## Computed change in volume per atom and distance to the site's neighbours, point defects in crystals that contain carbon

For 12 point defects in crystals that contain carbon, the table shows change in volume per atom and distance to the site's neighbours. These are results of PBE calculations run in VASP.

```
crystal    crystal structure                      defect  change in volume (%)  mean distance to neighbours (Å)
ZrHf4CN4                 R3m                      25% As                12.161                             2.73
Ca2Si3C                  R32   P-doped, cell of 24 atoms                 5.013                             2.43
TiSiC2                  P3m1  As-doped, cell of 36 atoms                 3.244                             2.41
Hf2Ti3CN4                R3m                       25% B                 3.877                             2.36
Hf2Ta2CN3              P-6m2  Mo-doped, cell of 32 atoms                -0.742                             2.30
Zr3CN2                 P-3m1                    16.7% Ta                -2.134                             2.22
Si4SnC5                I-4m2   P-doped, cell of 50 atoms                 2.143                             2.20
Al4C3                   R-3m   N-doped, cell of 28 atoms                -0.912                             2.06
ZrSi5C6                   R3                     4.17% N                -0.339                             2.04
Si6SnC7                  R3m                     14.3% B                 2.964                             2.02
In2CS                    R3m  Ge-doped, cell of 28 atoms                -0.660                             1.93
MgZrCu2C2             P4/mmm                       25% N                -1.459                             1.92
```

A larger distance to the site's neighbours tends to go with a larger change in volume per atom, though not in every case. One exception: Mo-doped Hf2Ta2CN3 has a larger distance to the site's neighbours than Si6SnC7 with 14.3% B, 2.30 Å against 2.02 Å, but a smaller change in volume per atom, -0.742 % against 2.964 %. A further exception is Zr3CN2 with 16.7% Ta against Ge-doped In2CS. Its distance to the site's neighbours is larger, 2.22 Å to 1.93 Å, but its change in volume per atom, -2.134 %, is smaller than the -0.660 % of Ge-doped In2CS. Among the crystals, the 3 that contain hafnium average 2.46 Å in distance to the site's neighbours. The others average 2.14 Å.